# Calculated energy above the bulk, layer spacing and mean nearest-neighbour distance for sheets that contain selenium

Below are energy above the bulk, layer spacing and mean nearest-neighbour distance of 9 sheets that contain selenium. All values were calculated with MACE-MPA-0+D3(BJ) using MACE 0.3.16.

| crystal | form | energy above the bulk (J/m²) | layer spacing (Å) | mean nearest-neighbour distance (Å) |
|---|---|---|---|---|
| Mo2SeS3 | 3 layers | 0.6 | 6.18 | 2.43 |
| InSbTe2Se | 2 layers | 0.5 | 9.66 | 2.92 |
| ZrSeS | 2 layers | 0.4 | 5.90 | 2.61 |
| Zr3Se2S4 | 2 layers | 0.4 | 5.86 | 2.58 |
| SnSe2 | 3 layers | 0.4 | 6.11 | 2.72 |
| GeSn2Se6 | 2 layers | 0.4 | 5.97 | 2.64 |
| SiSeS | 3 layers | 0.4 | 6.00 | 2.36 |
| Ga2SeS | 3 layers | 0.3 | 8.04 | 2.41 |
| Ga4SeS3 | 2 layers | 0.3 | 7.99 | 2.36 |

Knowing the layer spacing of an entry says little about its energy above the bulk in this table. Similar layer spacing does not mean similar energy above the bulk: Mo2SeS3 and SnSe2 have 6.18 Å and 6.11 Å, yet 0.6 J/m² and 0.4 J/m². The layer spacing is largest for InSbTe2Se at 9.66 Å and smallest for Zr3Se2S4 at 5.86 Å.